Below you will find 6 crystals that contain nitrogen, together with their density and mean nearest-neighbour distance. These numbers were calculated using the unnamed code and PBE+SOC. Unlike the other columns, the mean atomic mass is simply worked out from the formula of each crystal.

| crystal | structure | mean atomic mass (u) | density (g/cm³) | mean nearest-neighbour distance (Å) |
|---|---|---|---|---|
| NbN | rock salt | 53.46 | 8.2 | 2.211 |
| TaMo2N3 | P-3m1 | 69.15 | 11.1 | 2.193 |
| MoN | rock salt | 54.98 | 9.0 | 2.168 |
| HfTi2N3 | P-3m1 | 52.71 | 8.5 | 2.165 |
| HfTi2N3 | P2_1/m | 52.71 | 8.4 | 2.135 |
| AlN | wurtzite | 20.49 | 3.2 | 1.903 |

The largest mean nearest-neighbour distance in this table is that of NbN, 2.211 Å, while the smallest is that of AlN, 1.903 Å. As a rule, crystals with a higher mean atomic mass also have a larger mean nearest-neighbour distance, though there are exceptions. Not every pair follows this. The mean nearest-neighbour distance of TaMo2N3 (2.193 Å) is smaller than that of NbN (2.211 Å), even though TaMo2N3 has a higher mean atomic mass, 69.15 u against 53.46 u.